# Crystals that contain aluminium: net spin moment per atom and volume per atom

The net spin moment per atom and volume per atom in the following table were computed in VASP with PBE, for 13 crystals that contain aluminium. The mean atomic mass column does not come from the calculations but from the chemical formula.

```
crystal     structure  net moment per atom (μB)  volume per atom (Å³)  mean atomic mass (u)
Sc6Al16Ni7      Fm-3m                      0.00                 15.28                    38
La2MnAl2Rh     P2_1/m                      0.00                 21.59                    82
YAl8Ni4        I4/mmm                      0.00                 14.52                    42
TaAlNi           Amm2                      0.00                 14.14                    89
La2AlNi9         Cmmm                      0.02                 14.53                    69
Al6CoNi5         P2/m                      0.03                 12.03                    43
Mn3Al10Ga2         Cm                      0.04                 14.58                    38
ZnAl2FeNi2         Pm                      0.06                 12.01                    49
Mn4Al13Si4      F-43m                      0.07                 14.98                    33
YMnAl3           Pnma                      0.38                 18.39                    45
Cr3AlCd2S8       R-3m                      0.64                 19.66                    47
Mn6AlSn         P-6m2                      1.35                 13.13                    59
EuAl4          I4/mmm                      1.39                 21.07                    52
```

The net spin moment per atom does not follow the volume per atom in any obvious pattern here. If you separate the 6 crystals that contain nickel from the others, the mean net spin moment per atom comes to 0.02 μB for them and 0.55 μB for the rest.